Calculated densities of states near the Fermi level of crystals of three elements

Below you will find 11 crystals of three elements, together with their densities of states near the Fermi level. These numbers were calculated using Quantum ESPRESSO 7.5 and vdW-DF-cx. The crystal structures used here had already been relaxed with PBEsol, which is a different method. Bear in mind that the mean atomic mass needs no calculation of this kind, since it comes straight from the formula.

```
crystal           mean atomic mass (u)  DOS within 0.2 eV of the Fermi level (states/eV per atom)
Si5Ge3C2 (I-4m2)                  38.2                                                       0.08
TaNbC2 (P4/mmm)                   74.5                                                       0.33
NbVSi2 (Immm)                     50.0                                                       0.62
Zn2HgSe3 (Immm)                   94.7                                                       0.38
Ti2SiGe (C2/m)                    49.1                                                       0.52
Al3InPd2 (Fmm2)                   68.1                                                       0.40
Al3CdPd2 (Fmm2)                   67.7                                                       0.40
TiSiGe (Fdd2)                     49.5                                                       0.36
ZrVSi2 (Immm)                     49.6                                                       0.56
AlNiCu2 (R-3m)                    53.2                                                       0.60
TiVSi2 (Immm)                     38.7                                                       0.63
```

Sorting the table by mean atomic mass does not put the density of states near the Fermi level into any recognisable order.